# Crystals of four elements: volume per atom, minimum direct gap and formation energy

For 9 crystals of four elements we ran r2SCAN+D3(BJ) calculations in the unnamed plane-wave code. The table shows the resulting volume per atom, minimum direct gap and formation energy. Whether all of these crystals can be made is not something these calculations answer. Some of them exist only on paper so far.

```
crystal,volume per atom (Å³),minimum direct gap (eV),formation energy (eV/atom)
H2SeC4N (P2_1/c),12.3,2.95,0.108
Cu2WP2Cl2 (Fmm2),21.8,1.00,-0.165
Bi2Sb2Te3S3 (Pm),29.8,0.25,-0.258
Al3Ga2InAs6 (P31m),23.3,1.35,-0.499
ScSbTe2Se (R3m),29.2,1.14,-0.811
HfSn2Se2S4 (C2/m),24.2,0.93,-0.891
LiH3CO3 (Pna2_1),9.2,5.89,-1.309
Zr2Hf3SeS9 (Cm),22.8,1.22,-1.853
ScGaCu2O4 (P-3m1),11.7,2.12,-2.031
```

If you compare pairs of crystals, the one with the larger minimum direct gap mostly has the smaller volume per atom. The tendency does not hold for Al3Ga2InAs6 and Cu2WP2Cl2. The minimum direct gap of Al3Ga2InAs6 is 1.35 eV and that of Cu2WP2Cl2 is 1.00 eV, but the volume per atom of Al3Ga2InAs6 (23.3 Å³) is larger than that of Cu2WP2Cl2 (21.8 Å³). Taking only the 3 crystals that contain sulfur, the mean minimum direct gap comes to 0.80 eV. The rest of the table gives 2.41 eV.